### Calculated density, lattice parameter a and lattice parameter b of crystals of space group P2_12_12

The table lists 12 crystals of space group P2_12_12 with their density, lattice parameter a and lattice parameter b. We calculate all values with PET-OMat-S in UPET.

```
crystal	density (g/cm³)	a (Å)	b (Å)
SiGeO4	5.25	4.2333	4.6827
FeSeS	6.09	4.6287	5.6121
HfVO4	7.15	4.7269	5.1293
HfTiO4	7.02	4.7328	5.1172
WMoC	12.84	4.7549	5.2343
ZrTiO4	4.84	4.7690	5.1315
HfNbO4	7.49	4.8371	5.2924
HfSnO4	8.07	4.8794	5.2519
ZrHfO4	7.34	4.9436	5.2672
OsAsP	10.11	5.3166	6.1176
ZrTiS4	3.51	5.6402	6.2251
FeRuSb4	8.49	5.9284	6.5889
```

At the top of the lattice parameter a scale stands FeRuSb4, with 5.9284 Å. At the bottom stands SiGeO4, with 4.2333 Å. The lattice parameter b and the lattice parameter a tend to rise together. A larger lattice parameter b usually goes with a larger lattice parameter a. An exception is FeSeS against ZrTiO4: FeSeS has the larger lattice parameter b of the two (5.6121 Å against 5.1315 Å), yet its lattice parameter a of 4.6287 Å is smaller than that of ZrTiO4 (4.7690 Å).